Crystals of space group Cmm2: shear modulus, lattice parameter a and bulk modulus

Calculated values of shear modulus, lattice parameter a and bulk modulus are reported here for 14 crystals of space group Cmm2. All calculations used SevenNet-0+D3(BJ) as implemented in SevenNet 0.13.0.

| crystal | shear modulus (GPa) | a (Å) | bulk modulus (GPa) |
|---|---|---|---|
| Zn2CdHgTe2Se2 | 11.7 | 8.4908 | 49 |
| Zn2BeCdTe2Se2 | 15.9 | 8.3113 | 56 |
| Sc2ZnSe2S2 | 11.7 | 7.9078 | 38 |
| ZnAl2Se2S2 | 24.7 | 7.3758 | 50 |
| Zr2SnPbO8 | 68.7 | 6.8995 | 170 |
| ZrSn2PbO8 | 69.6 | 6.8586 | 167 |
| Hf2GeSnO8 | 94.2 | 6.6808 | 199 |
| SiSnPb2O8 | 69.6 | 6.6394 | 153 |
| Zr2SiSnO8 | 93.8 | 6.5973 | 213 |
| Hf2SiSnO8 | 103.3 | 6.5681 | 224 |
| ZrSi2GeO8 | 121.9 | 6.1540 | 233 |
| HfSi2GeO8 | 132.4 | 6.1531 | 252 |
| Si2GeSnO8 | 130.9 | 6.1500 | 231 |
| Ba3Ti2SnO9 | 83.9 | 5.7111 | 130 |

Crystals with a larger lattice parameter a tend to have a lower shear modulus. Hf2SiSnO8 and Ba3Ti2SnO9 do not follow this tendency. Hf2SiSnO8 has the larger lattice parameter a (6.5681 Å against 5.7111 Å), but its shear modulus is higher (103.3 GPa against 83.9 GPa). Averaged over the 4 entries that contain selenium, the lattice parameter a is 8.0214 Å, compared with 6.4412 Å for the rest. Of all entries, Zn2CdHgTe2Se2 shows the largest lattice parameter a (8.4908 Å) and Ba3Ti2SnO9 the smallest (5.7111 Å). Some of these crystals exist only on paper, and calculations of this kind cannot show whether all of them can be made.